## Minimum direct gap and mean nearest-neighbour distance of films that contain nitrogen

Below you'll find the minimum direct gap and mean nearest-neighbour distance of 13 films that contain nitrogen. Everything was calculated in CP2K at the PBE level.

<table>
<tr><th>crystal</th><th>crystal structure</th><th>film</th><th>minimum direct gap (eV)</th><th>mean nearest-neighbour distance (Å)</th></tr>
<tr><td>NbNO(100)</td><td>I4_1md</td><td>7.8 Å</td><td>1.538</td><td>1.924</td></tr>
<tr><td>BN(110)</td><td>zinc blende</td><td>9.0 Å</td><td>2.711</td><td>1.528</td></tr>
<tr><td>SiGeN2O(100)</td><td>–</td><td>10 Å, N at the surface</td><td>3.042</td><td>1.690</td></tr>
<tr><td>Ga2AsN(11-20)</td><td>R3m</td><td>5.4 Å</td><td>0.674</td><td>2.073</td></tr>
<tr><td>ScAlN2(11-20)</td><td>R3m</td><td>11.5 Å</td><td>1.976</td><td>1.931</td></tr>
<tr><td>BaSiN2(001)</td><td>Cmce</td><td>3.8 Å</td><td>1.266</td><td>1.900</td></tr>
<tr><td>AlGaAsN(11-20)</td><td>P3m1</td><td>5.3 Å</td><td>1.155</td><td>2.039</td></tr>
<tr><td>Ge2N2O(110)</td><td>–</td><td>9 Å, N at the surface</td><td>1.871</td><td>1.788</td></tr>
<tr><td>ScN(001)</td><td>rock salt</td><td>6.7 Å</td><td>0.188</td><td>2.201</td></tr>
<tr><td>GaIn2N3(110)</td><td>–</td><td>11 Å, Ga at the surface</td><td>0.423</td><td>2.059</td></tr>
<tr><td>Sc2AlN3(001)</td><td>Immm</td><td>18.3 Å</td><td>0.761</td><td>2.107</td></tr>
<tr><td>AlN(10-10)</td><td>wurtzite</td><td>13.5 Å</td><td>2.832</td><td>1.856</td></tr>
<tr><td>AlBPN(11-20)</td><td>P3m1</td><td>11.1 Å</td><td>1.560</td><td>1.734</td></tr>
</table>

The range of mean nearest-neighbour distance runs from 1.528 Å for BN(110) up to 2.201 Å for ScN(001). Mean nearest-neighbour distance and minimum direct gap mostly pull in opposite directions in this table. ScAlN2(11-20) and BaSiN2(001) don't follow the trend. The mean nearest-neighbour distance of ScAlN2(11-20) is 1.931 Å, that of BaSiN2(001) 1.900 Å, yet ScAlN2(11-20) has the larger minimum direct gap: 1.976 eV against 1.266 eV.